The table lists the lattice parameter a and density of 9 crystals with the rock-salt structure, calculated with RPBE+D4 in VASP.

```
crystal  a (Å)  density (g/cm³)
InAs      5.65             6.97
KBr       6.76             2.56
BiTe      6.38             8.62
EuS       5.79             6.28
SnSe      5.95             6.24
MgS       5.14             2.76
CsI       7.92             3.47
NaCl      5.72             2.07
GaN       4.20             7.50
```

In this table, the density and the lattice parameter a show no clear relation to each other. Among these crystals, the lattice parameter a is largest for CsI and smallest for GaN, at 7.92 Å and 4.20 Å respectively.